## Crystals that contain nitrogen: density, Poisson's ratio, formation energy and volume per atom

For 9 crystals that contain nitrogen I have put together the density, Poisson's ratio, formation energy and volume per atom below. None of these numbers are measured. They come from PBEsol calculations run in the unnamed code.

| crystal | structure | density (g/cm³) | Poisson's ratio | formation energy (eV/atom) | volume per atom (Å³) |
|---|---|---|---|---|---|
| Si3Ge3N8 | Cc | 4.3 | 0.27 | -0.676 | 11.5 |
| Y3InN | Pm-3m | 6.1 | 0.20 | -1.125 | 21.6 |
| Sc2HfN3 | P-3m1 | 7.7 | 0.19 | -2.079 | 11.2 |
| Nb5MoN6 | P-31m | 8.5 | 0.25 | -1.097 | 10.5 |
| NbMoN2 | P-6m2 | 8.8 | 0.26 | -0.893 | 10.3 |
| NbMoN2 | P-31m | 8.8 | 0.27 | -0.906 | 10.2 |
| NbMo2N3 | P6_322 | 9.0 | 0.25 | -0.804 | 10.1 |
| Hf3VN4 | Pm-3m | 12.2 | 0.24 | -1.656 | 10.9 |
| Ta5NbN6 | P-62m | 14.3 | 0.24 | -1.264 | 10.4 |

On the whole, the formation energy goes up with the Poisson's ratio: where the Poisson's ratio is higher, the formation energy is mostly higher too. An example that does not fit is NbMoN2 (P-31m), whose Poisson's ratio of 0.27 is higher than the 0.25 of NbMo2N3, while its formation energy, at -0.906 eV/atom, is lower than the -0.804 eV/atom of NbMo2N3. Averaged over the 4 crystals that contain molybdenum, the Poisson's ratio is 0.26. For the remaining crystals the mean is 0.23.